## Table of volume per atom and density for crystals that contain lithium

Listed below are the volume per atom and density of 12 crystals that contain lithium. The numbers come from calculations with PET-OMat-S as the method and UPET as the code. Mean atomic masses were worked out from the formulas and do not depend on the method of calculation.

| crystal | structure | mean atomic mass (u) | volume per atom (Å³) | density (g/cm³) |
|---|---|---|---|---|
| Li2AuSb | F-43m | 83.2 | 18.039 | 7.65 |
| NaLi2Bi | Heusler | 61.5 | 21.553 | 4.74 |
| LiAsSe2 | R-3m | 60.0 | 20.840 | 4.78 |
| Li2AgGe | Heusler | 48.6 | 15.314 | 5.27 |
| Li4Al2Ga4GeSn | Cm | 46.0 | 18.819 | 4.06 |
| Li2Fe2AsP | P4mm | 38.6 | 13.963 | 4.59 |
| LiMnSnO4 | Pmc2_1 | 34.9 | 11.688 | 4.96 |
| Li2PdO2 | Immm | 30.5 | 10.642 | 4.75 |
| Li2CoRhO4 | C2/m | 30.0 | 8.919 | 5.58 |
| Li3Ni3CuO8 | R-3m | 25.9 | 9.351 | 4.60 |
| Li2Al2SiGe3O12 | P1 | 25.3 | 10.786 | 3.89 |
| Li2MnSiO4 | I-42m | 20.1 | 10.824 | 3.09 |

In the volume per atom column, the top value is found for NaLi2Bi and the bottom value for Li2CoRhO4, 21.553 Å³ and 8.919 Å³ respectively. Crystals with a higher mean atomic mass tend to have a larger volume per atom as well. Compare Li2CoRhO4 with Li2MnSiO4: although Li2CoRhO4 has the higher mean atomic mass, 30.0 u as opposed to 20.1 u, its volume per atom (8.919 Å³) is smaller than that of Li2MnSiO4 (10.824 Å³). A mean volume per atom of 10.368 Å³ is found for the 6 crystals that contain oxygen, compared with 18.088 Å³ for all others.